# Bulk modulus, formation energy and elastic constant C44 of crystals of space group P6_3/mmc

Listed here are 15 crystals of space group P6_3/mmc, each with its bulk modulus, formation energy and elastic constant C44 as calculated in SevenNet at the SevenNet-0 level.

| crystal | bulk modulus (GPa) | formation energy (eV/atom) | C44 (GPa) |
|---|---|---|---|
| Ti3Al3C5 | 199.2 | -0.58 | 119.08 |
| MoB2 | 309.3 | -0.52 | 96.51 |
| Ti2Mo2SiC3 | 221.1 | -0.50 | 81.08 |
| GaBiO3 | 143.0 | -1.49 | 80.71 |
| Zr2GaC | 120.4 | -0.76 | 44.48 |
| ScZn4InO7 | 138.1 | -1.86 | 39.47 |
| CeNiAs | 103.8 | -1.06 | 33.97 |
| GaInS3 | 68.0 | -0.49 | 29.03 |
| TiMo2N | 239.5 | -0.40 | 27.72 |
| LiTaTe2 | 50.4 | -0.52 | 19.09 |
| Sr2Ge | 29.1 | -0.46 | 14.20 |
| InTlS2 | 41.9 | -0.54 | 14.17 |
| KLaO2 | 87.0 | -2.50 | 11.94 |
| Zn3Al | 58.3 | 0.02 | 8.02 |
| MnNi2Sb | 118.7 | -0.11 | 4.24 |

There is a general tendency for the elastic constant C44 to be higher in crystals whose bulk modulus is higher, with some exceptions. MnNi2Sb and LiTaTe2 break the pattern: MnNi2Sb has the higher bulk modulus of the two (118.7 GPa versus 50.4 GPa), and still its elastic constant C44 (4.24 GPa) is lower than that of LiTaTe2 (19.09 GPa).

The bulk modulus ranges from 29.1 GPa for Sr2Ge up to 309.3 GPa for MoB2. Taken as a group, the 3 crystals that contain molybdenum have a mean bulk modulus of 256.6 GPa, the others one of 96.5 GPa.